Given below: band gap, effective electron mass and effective hole mass of 6 crystals of three elements. All values were calculated with r2SCAN+rVV10, using VASP. The crystal structures were relaxed beforehand with HSE06.

```json
[
  {"crystal": "MgAs2P2", "structure": "P2_1/c", "band gap (eV)": 0.378, "electron mass (mₑ)": 0.372, "hole mass (mₑ)": 0.30},
  {"crystal": "MgAs3P", "structure": "Pc", "band gap (eV)": 0.340, "electron mass (mₑ)": 0.331, "hole mass (mₑ)": 0.31},
  {"crystal": "Mg2AsP7", "structure": "P1", "band gap (eV)": 0.627, "electron mass (mₑ)": 0.414, "hole mass (mₑ)": 0.37},
  {"crystal": "Sr3PbO4", "structure": "Pm-3m", "band gap (eV)": 1.815, "electron mass (mₑ)": 0.341, "hole mass (mₑ)": 0.18},
  {"crystal": "Sr3CaO4", "structure": "Pm-3m", "band gap (eV)": 3.744, "electron mass (mₑ)": 0.524, "hole mass (mₑ)": 0.90},
  {"crystal": "BaSr3O4", "structure": "Pm-3m", "band gap (eV)": 2.844, "electron mass (mₑ)": 0.506, "hole mass (mₑ)": 0.88}
]
```

The largest band gap belongs to Sr3CaO4, at 3.744 eV. The smallest belongs to MgAs3P, at 0.340 eV. Band gap and effective electron mass mostly rise together: a larger band gap usually means a larger effective electron mass. An exception: the band gap of Sr3PbO4 is larger than that of MgAs2P2 (1.815 eV against 0.378 eV), but its effective electron mass is smaller (0.341 mₑ against 0.372 mₑ).